The table below lists the effective electron mass, bulk modulus and effective hole mass of 17 crystals that contain sodium, all calculated with PBEsol in VASP.

| crystal | electron mass (mₑ) | bulk modulus (GPa) | hole mass (mₑ) |
|---|---|---|---|
| KNaAlGaTe4 (I222) | 0.26 | 23.2 | 0.518 |
| Na6AsPSe8 (P-4) | 0.44 | 23.4 | 0.744 |
| NaH (rock salt) | 0.46 | 24.1 | 1.409 |
| Na3VSe4 (I-43m) | 0.62 | 24.4 | 0.488 |
| K3NaTe2O6 (P-3) | 1.18 | 27.5 | 1.942 |
| Na2Mg2SbP (P4mm) | 0.20 | 33.5 | 0.462 |
| Na3AuO (Pm-3m) | 0.23 | 34.6 | 0.611 |
| NaAgBr2 (P4/mmm) | 0.22 | 35.8 | 0.568 |
| NaPt2S3 (R-3m) | 0.41 | 40.2 | 1.232 |
| NaSbO2 (C2/c) | 0.40 | 40.5 | 0.855 |
| Na2CdSiS4 (I-42m) | 0.26 | 40.9 | 1.261 |
| NaGa2AgSe4 (I-4) | 0.12 | 44.3 | 0.306 |
| NaAl2AgSe4 (I-4) | 0.17 | 46.7 | 1.416 |
| NaGaSe2 (R-3m) | 0.32 | 47.6 | 0.466 |
| NaLi2LaP2 (P-3m1) | 0.41 | 53.6 | 0.485 |
| Na2SbPN4 (I-4) | 0.40 | 92.0 | 1.633 |
| NaSc2AgO4 (C2/m) | 0.48 | 102.0 | 1.813 |

The highest bulk modulus in the table belongs to NaSc2AgO4 (102.0 GPa), and the lowest to KNaAlGaTe4 (23.2 GPa). Knowing the effective electron mass of a crystal in this set says little about its bulk modulus.